## Elastic constant C44, elastic constant C13, formation energy and elastic constant C12 of crystals of four elements

This table holds calculated elastic constant C44, elastic constant C13, formation energy and elastic constant C12 for 11 crystals of four elements. The calculations used MACE-MPA-0 and were run in MACE.

| crystal | structure | C44 (GPa) | C13 (GPa) | formation energy (eV/atom) | C12 (GPa) |
|---|---|---|---|---|---|
| Cs2InAuI6 | P4/mmm | 6 | 11.9 | -0.962 | 13.7 |
| KZn4AsO3 | P-6m2 | 15 | 26.7 | -1.061 | 61.2 |
| HfTa2NbN4 | P3m1 | 151 | 196.8 | -1.270 | 244.7 |
| SrRuSO2 | P4/mmm | 15 | 62.5 | -1.313 | 164.0 |
| Li16Nb2P8O | R-3 | 30 | 32.3 | -0.830 | 27.4 |
| BaFe2BiP | I4mm | 37 | 53.6 | -0.363 | 30.3 |
| La2Si3N4O3 | P-42_1m | 71 | 100.7 | -2.207 | 110.4 |
| Co3RuSi3Ge | R3 | 113 | 140.5 | -0.508 | 131.3 |
| ZrHfVN3 | P-3m1 | 127 | 187.9 | -1.497 | 173.8 |
| Li2TaOsO6 | R3 | 90 | 90.3 | -2.135 | 54.6 |
| ZrNbCN | P4/nmm | 124 | 159.1 | -1.167 | 243.2 |

HfTa2NbN4 has the highest elastic constant C44 in the table, at 151 GPa. Cs2InAuI6 has the lowest, at 6 GPa. In most cases, the crystal with the higher elastic constant C44 also has the higher elastic constant C13.

Compare Li16Nb2P8O with SrRuSO2. The elastic constant C44 is 30 GPa for Li16Nb2P8O and 15 GPa for SrRuSO2. The elastic constant C13 is 32.3 GPa for Li16Nb2P8O and 62.5 GPa for SrRuSO2, so Li16Nb2P8O has the lower elastic constant C13 despite its higher elastic constant C44. Of the crystals listed, 4 contain nitrogen. Their mean elastic constant C44 is 118 GPa, against 44 GPa for the others.